Computed values of maximum atomic spin moment, distance to the site's neighbours and maximum gap near the Fermi level for point defects in crystals that contain oxygen

The following table gives 9 point defects in crystals that contain oxygen together with their maximum atomic spin moment, distance to the site's neighbours and maximum gap near the Fermi level, as obtained from PBE calculations run in VASP.

| crystal | crystal structure | defect | max. spin moment of an atom (μB) | mean distance to neighbours (Å) | max. gap near the Fermi level (eV) |
|---|---|---|---|---|---|
| HfSi2SnO8 | Cmm2 | N-doped, cell of 24 atoms | 0.550 | 1.9747 | 1.065 |
| ZnGeO3 | R-3 | 12.5% Ga | 0.073 | 2.0131 | 2.067 |
| Mg3ZnO4 | C2/m | 6.25% N | 0.380 | 2.1409 | 2.383 |
| GaInO3 | Cm | 16.7% N | 0.424 | 2.1413 | 0.464 |
| MgSO4 | Cmcm | 25% Cu | 0.650 | 2.1631 | 4.096 |
| MnCO3 | R-3c | Fe-doped, cell of 40 atoms | 4.495 | 2.1704 | 1.176 |
| ScAlO3 | R3c | 12.5% Pb | 0.255 | 2.2993 | 2.221 |
| ScGaCu2O4 | P-3m1 | Hg-doped, cell of 32 atoms | 0.086 | 2.3133 | 0.564 |
| MgZnO2 | P3m1 | P-doped, cell of 36 atoms | 0.315 | 2.3651 | 0.668 |

The maximum gap near the Fermi level ranges from 0.464 eV for GaInO3 with 16.7% N up to 4.096 eV for MgSO4 with 25% Cu. We looked for a connection between distance to the site's neighbours and maximum gap near the Fermi level in these data but found none that is clear.

Mg3ZnO4 with 6.25% N and GaInO3 with 16.7% N have nearly the same distance to the site's neighbours, 2.1409 Å and 2.1413 Å, but clearly different values of maximum gap near the Fermi level: 2.383 eV and 0.464 eV. Taking the mean maximum gap near the Fermi level of the 3 crystals that contain magnesium gives 2.382 eV, and the same mean for all the others gives 1.260 eV.